## Table of surface energy, density of states near the Fermi level and maximum atomic spin moment for films with (10-11) faces

The table lists the surface energy, density of states near the Fermi level and maximum atomic spin moment of 8 films with (10-11) faces, calculated with PBEsol in VASP.

```
crystal          crystal structure   film  surface energy (J/m²)  DOS within 0.2 eV of the Fermi level (states/eV per atom)  max. spin moment of an atom (μB)
Fe2Ni3(10-11)                 R-3m  4.3 Å                    2.7                                                      1.312                             2.844
FeNi(10-11)                   R-3m  8.5 Å                    2.6                                                      1.030                             2.766
CoRh(10-11)                   R-3m  4.5 Å                    2.5                                                      1.339                             1.817
Co2Ni2Cu(10-11)               R-3m  8.5 Å                    2.6                                                      1.206                             1.800
Ni4Pd(10-11)                  R-3m  4.4 Å                    2.3                                                      1.819                             0.846
Ni2Pt(10-11)                 P-3m1  8.5 Å                    2.4                                                      1.618                             0.804
Ni3Au2(10-11)                 R-3m  7.0 Å                    1.5                                                      1.398                             0.764
Ni(10-11)                      hcp  5.6 Å                    2.4                                                      1.950                             0.706
```

Of all entries, Fe2Ni3(10-11) has the largest maximum atomic spin moment, at 2.844 μB, and Ni(10-11) the smallest, at 0.706 μB. Crystals with a higher surface energy mostly have a larger maximum atomic spin moment as well. The tendency fails for Ni(10-11) and Ni4Pd(10-11). Although Ni(10-11) has the higher surface energy (2.4 J/m² against 2.3 J/m²), its maximum atomic spin moment is smaller (0.706 μB against 0.846 μB).